Here we collect effective hole mass, minimum direct gap and effective electron mass of 12 crystals of space group Cm, each value calculated with SCAN using VASP 6.6.1. We take structures that were relaxed beforehand with PBE, not with the method of these calculations.

| crystal | hole mass (mₑ) | minimum direct gap (eV) | electron mass (mₑ) |
|---|---|---|---|
| ZnCdSeS | 0.4 | 1.399 | 0.130 |
| In4AsP3 | 0.1 | 0.444 | 0.035 |
| YAl2In3N6 | 1.3 | 1.267 | 0.166 |
| NaZr2HO5 | 1.7 | 3.626 | 1.393 |
| Hf4SN4O | 2.8 | 3.532 | 1.121 |
| Si3Ge | 0.3 | 0.619 | 0.253 |
| Ge4SN4O | 2.1 | 2.768 | 0.276 |
| Zr4SN4O | 0.8 | 2.381 | 0.683 |
| Y2Sc3GaN6 | 0.5 | 1.238 | 0.305 |
| HfSiN2O | 1.4 | 3.453 | 0.949 |
| NaHf2HO5 | 1.7 | 3.289 | 0.621 |
| Y2Sc3AlN6 | 0.5 | 1.131 | 0.280 |

We see a general tendency for a larger effective hole mass to go with a larger minimum direct gap. Ge4SN4O and HfSiN2O do not fit the tendency. With the larger effective hole mass (2.1 mₑ against 1.4 mₑ), Ge4SN4O still has the smaller minimum direct gap (2.768 eV against 3.453 eV).